**Crystals of space group P3m1: mean nearest-neighbour distance and density**

For 11 crystals of space group P3m1, the table gives mean nearest-neighbour distance and density. The values come from r2SCAN calculations that I run in the unnamed code. Unlike the other columns, the mean atomic mass follows directly from the formula.

```
crystal     mean nearest-neighbour distance (Å)  density (g/cm³)  mean atomic mass (u)
SrCd2BiSb                                3.0268            6.728                 128.6
SrMgCdBiSb                               3.0137            5.878                 111.0
SiGe2Sn3                                 2.6288            5.188                  88.2
Si5Ge6Pb                                 2.4297            4.758                  65.3
Si5Ge6Sn                                 2.4238            4.277                  57.9
Zn3HgS4                                  2.3531            5.182                  65.6
MgCd2O3                                  2.0850            5.550                  49.5
GaIn3N4                                  2.0743            6.715                  58.8
NbSi3C4                                  1.9181            4.137                  28.2
MoSi3C4                                  1.9029            4.319                  28.5
Si3GeC4                                  1.8963            3.968                  25.6
```

Crystals with a higher mean atomic mass mostly have a higher density as well, though not without exception. Compare SiGe2Sn3 with GaIn3N4. The mean atomic mass is 88.2 u for SiGe2Sn3 and 58.8 u for GaIn3N4. The density is 5.188 g/cm³ and 6.715 g/cm³. So SiGe2Sn3 has the higher mean atomic mass and yet the lower density. Although SiGe2Sn3 has heavier atoms than GaIn3N4, it is the less dense of the two. Its volume per atom is 28.2 Å³ compared with 14.5 Å³, and that outweighs the extra mass.